In this table, 11 crystals of space group Cm appear with their mean nearest-neighbour distance and maximum zone-centre phonon frequency without LO shift. None of the numbers were measured. All were calculated with GFN1-xTB in tblite.

```
crystal     mean nearest-neighbour distance (Å)  max. phonon at Γ, no LO shift (cm⁻¹)
Ga5InAs5P                                  2.47                                   324
In5As4N                                    2.46                                   420
Al3Ga4As7                                  2.44                                   340
AlGa4As4P                                  2.44                                   336
Si5GeC2                                    1.93                                   684
Al5As4P                                    2.39                                   406
In5BP6                                     2.34                                   533
In8SbP7                                    2.59                                   344
Al8AsP7                                    2.40                                   389
Al2Ga4As5P                                 2.43                                   388
B3AsP2                                     1.99                                   768
```

The highest maximum zone-centre phonon frequency without LO shift in the table belongs to B3AsP2, at 768 cm⁻¹, and the lowest to Ga5InAs5P, at 324 cm⁻¹. Crystals with a higher maximum zone-centre phonon frequency without LO shift mostly have a smaller mean nearest-neighbour distance, though not every pair follows this. Against this tendency, In5As4N has a higher maximum zone-centre phonon frequency without LO shift than Al2Ga4As5P (420 cm⁻¹ against 388 cm⁻¹) but a larger mean nearest-neighbour distance (2.46 Å against 2.43 Å). In the comparison of In8SbP7 with AlGa4As4P, the tendency breaks down as well. The maximum zone-centre phonon frequency without LO shift is higher for In8SbP7 (344 cm⁻¹) than for AlGa4As4P (336 cm⁻¹), but the mean nearest-neighbour distance of In8SbP7, 2.59 Å, is larger than the 2.44 Å found for AlGa4As4P. These results say nothing about whether each crystal can be made. A number of them exist only on paper.